For 14 films that contain oxygen we calculated the electron affinity, minimum direct gap and ionisation energy with HSE06@PBE in GPAW, and the table collects the results. We took the structures as relaxed with PBEsol and did not relax them again.

| crystal | crystal structure | film | electron affinity (eV) | minimum direct gap (eV) | ionisation energy (eV) |
|---|---|---|---|---|---|
| In2Ge2O7(110) | C2/m | 5.2 Å | 5.4 | 3.5 | 8.84 |
| In2O3(001) | C2/c | 5.3 Å | 5.0 | 3.1 | 8.08 |
| NbGaO4(010) | Cmmm | 10.0 Å | 4.8 | 3.7 | 8.43 |
| GaInO3(0001) | R-3 | 9.4 Å | 4.2 | 3.5 | 7.66 |
| Ta2O5(010) | Pmmn | 19.5 Å | 4.0 | 3.8 | 6.81 |
| AlGaO3(10-11) | R-3 | 12.1 Å | 3.9 | 4.6 | 8.43 |
| MgZn3O4(010) | Cm | 4.9 Å | 3.6 | 3.6 | 7.28 |
| TaInO4(010) | P2/c | 17.4 Å | 3.4 | 4.9 | 8.26 |
| CdPbO2(010) | P2_1/m | 4.0 Å | 2.5 | 3.6 | 5.97 |
| BaTa2O6(100) | Pbam | 9.1 Å | 2.4 | 5.3 | 7.04 |
| Li2GeO3(100) | Cmc2_1 | 14.4 Å | 2.0 | 5.6 | 7.58 |
| ZrHfO4(100) | Pmmn | 5.4 Å | 1.5 | 4.3 | 5.84 |
| Al2O3(0001) | – | 13 Å, Al at the surface | 1.3 | 6.6 | 7.91 |
| LaYO3(11-20) | P-3m1 | 5.7 Å | 1.2 | 3.9 | 5.02 |

Roughly speaking, the crystals that have the higher ionisation energy are also the ones with the larger electron affinity, though there are exceptions. Al2O3(0001) and Ta2O5(010) go against the trend. Al2O3(0001) has the higher ionisation energy of the two (7.91 eV versus 6.81 eV), but its electron affinity of 1.3 eV is smaller than the 4.0 eV we get for Ta2O5(010). For the 4 crystals that contain indium, the ionisation energy averages 8.21 eV, compared with 7.03 eV for the remaining ones. For GaInO3(0001) and Li2GeO3(100) the ionisation energy is almost equal, 7.66 eV versus 7.58 eV. The electron affinity is not: 4.2 eV versus 2.0 eV. The ionisation energy is highest for In2Ge2O7(110) (8.84 eV) and lowest for LaYO3(11-20) (5.02 eV).